## How crystals of three elements compare: minimum direct gaps

GPAW was used to compute the minimum direct gaps of 13 crystals of three elements with GLLB-SC. The table collects the results. Before these calculations, the structures had been relaxed with PBE. The mean atomic mass is bookkeeping. It follows from the formula of each crystal.

| crystal | structure | minimum direct gap (eV) | mean atomic mass (u) |
|---|---|---|---|
| Tl3SbTe3 | R3m | 1.43 | 159.67 |
| MoTeBr | F-43m | 1.02 | 101.15 |
| SiGe2Sn | I-42d | 0.43 | 73.01 |
| TiHgN2 | P3m1 | 1.90 | 69.12 |
| HfSnO4 | P2_1/c | 4.79 | 60.20 |
| GaBAs2 | R3m | 0.31 | 57.59 |
| Zr5SnN8 | R-3m | 3.04 | 49.06 |
| ScInN2 | P3m1 | 2.49 | 46.95 |
| AlGa2N3 | Cm | 3.92 | 34.74 |
| MgGa2O4 | spinel | 5.75 | 32.54 |
| TiZnO3 | R-3 | 5.18 | 32.25 |
| LiNbO3 | R3m | 5.91 | 29.57 |
| Ti2CO6 | C222 | 5.30 | 22.64 |

The mean atomic mass and the minimum direct gap tend to move in opposite directions. Where the mean atomic mass is higher, the minimum direct gap is usually smaller. Not every crystal fits. Tl3SbTe3 has a higher mean atomic mass than GaBAs2, 159.67 u against 57.59 u. Yet its minimum direct gap is larger, 1.43 eV against 0.31 eV. LiNbO3 has the largest minimum direct gap in the table, at 5.91 eV. GaBAs2 has the smallest, at 0.31 eV.